## Films with (111) faces: mean nearest-neighbour distance and work function

The table covers 9 films with (111) faces. Each row gives mean nearest-neighbour distance and work function as calculated with PBE, using Quantum ESPRESSO.

| crystal | crystal structure | film | mean nearest-neighbour distance (Å) | work function (eV) |
|---|---|---|---|---|
| Cu3Pt(111) | Cu3Au type | 6.5 Å | 2.60 | 5.108 |
| ZrIr3(111) | Cu3Au type | 13.8 Å | 2.77 | 4.679 |
| In2Au(111) | antifluorite | 11.6 Å | 2.89 | 3.962 |
| Ag3Au(111) | Cu3Au type | 7.2 Å | 2.92 | 4.691 |
| In(111) | bcc | 14.3 Å | 3.22 | 3.950 |
| Al(111) | fcc | 7.0 Å | 2.85 | 3.874 |
| Pt(111) | fcc | 20.6 Å | 2.80 | 5.675 |
| In5Au2(111) | – | 8 Å, Au at the surface | 3.00 | 4.004 |
| La3In(111) | – | 9 Å, In at the surface | 3.44 | 3.062 |

The mean nearest-neighbour distance and the work function mostly run against each other. A larger mean nearest-neighbour distance usually comes with a smaller work function. In5Au2(111) and Al(111) go against this: In5Au2(111) has the larger mean nearest-neighbour distance (3.00 Å against 2.85 Å), yet its work function is larger, 4.004 eV against 3.874 eV. Of the crystals in the table, 4 contain indium. Their mean work function is 3.744 eV, against 4.805 eV for the others. The work function is largest for Pt(111), at 5.675 eV, and smallest for La3In(111), at 3.062 eV.